### Table of crystals of two elements with mean nearest-neighbour distance, density and Drude plasma energy

For 12 crystals of two elements I calculated the mean nearest-neighbour distance, density and Drude plasma energy with r2SCAN, using the unnamed plane-wave code, and collected the results in the table below.

| crystal | structure | mean nearest-neighbour distance (Å) | density (g/cm³) | Drude plasma energy (eV) |
|---|---|---|---|---|
| SrGe2 | P6/mmm | 2.8466 | 5.0 | 5.282 |
| ScP2 | P6/mmm | 2.5332 | 3.6 | 7.774 |
| TaRu | Cmmm | 2.7030 | 14.9 | 5.936 |
| LiCu2 | P6/mmm | 2.4235 | 6.0 | 7.905 |
| YRh2 | cubic Laves | 2.8035 | 9.3 | 3.701 |
| AuPt | P4/nmm | 2.8013 | 19.9 | 5.906 |
| InSe | rock salt | 2.9304 | 6.4 | 6.544 |
| SrSi | Cmcm | 2.8759 | 3.5 | 2.268 |
| LaI2 | fluorite | 3.3995 | 5.4 | 2.075 |
| TaSi | CsCl type | 2.7143 | 11.3 | 6.782 |
| AgPd | P4/nmm | 2.7968 | 11.1 | 6.317 |
| CaSi2 | fluorite | 2.8640 | 2.2 | 6.168 |

The Drude plasma energy ranges from 2.075 eV for LaI2 up to 7.905 eV for LiCu2. As a rough rule, crystals with a higher Drude plasma energy here tend to have a smaller mean nearest-neighbour distance, though not in every case. Compare InSe with YRh2. Although InSe has the higher Drude plasma energy, 6.544 eV against 3.701 eV, its mean nearest-neighbour distance of 2.9304 Å is larger than that of YRh2, 2.8035 Å.